### Calculated Young's modulus and density of states near the Fermi level for crystals that contain carbon

The values in the table are computed ones: the Young's modulus and density of states near the Fermi level of 19 crystals that contain carbon, from PBE runs in the unnamed plane-wave code.

| crystal | structure | Young's modulus (GPa) | DOS within 0.2 eV of the Fermi level (states/eV per atom) |
|---|---|---|---|
| Si5C | P3m1 | 154.0 | 0.10 |
| Si3Ge2C | P3m1 | 137.6 | 0.12 |
| SiC | Imm2 | 323.3 | 0.14 |
| Hf2CN | P4/mmm | 459.3 | 0.22 |
| Ta2NbCN2 | Pm | 408.2 | 0.23 |
| Hf3CN2 | I4/mmm | 436.7 | 0.25 |
| HfTa2C3 | Immm | 516.5 | 0.28 |
| Sc6Al2CN | Fm-3m | 201.9 | 0.33 |
| TiNbAlC | P6_3mc | 278.0 | 0.35 |
| Sc6In2CN | Fm-3m | 194.5 | 0.36 |
| Zr2NbMoC4 | C2/m | 457.0 | 0.37 |
| GeSnPbC | Pmm2 | 50.0 | 0.37 |
| Ta3W2C5 | Immm | 503.6 | 0.39 |
| Nb4PC2S | P-6m2 | 288.0 | 0.43 |
| Ti4MoCN4 | Imm2 | 422.0 | 0.46 |
| HfVWC3 | P3m1 | 442.7 | 0.46 |
| TaMoC2 | P4/mmm | 484.7 | 0.47 |
| NbC | NiAs type | 350.9 | 0.48 |
| CaNi3C | Pm-3m | 77.3 | 0.98 |

The highest density of states near the Fermi level belongs to CaNi3C (0.98 states/eV per atom), the lowest density of states near the Fermi level to Si5C (0.10 states/eV per atom). Knowing the Young's modulus of a crystal in this table tells you little about its density of states near the Fermi level. Averaged over the 3 crystals that contain silicon, the density of states near the Fermi level is 0.12 states/eV per atom. For the remaining crystals the average is 0.40 states/eV per atom.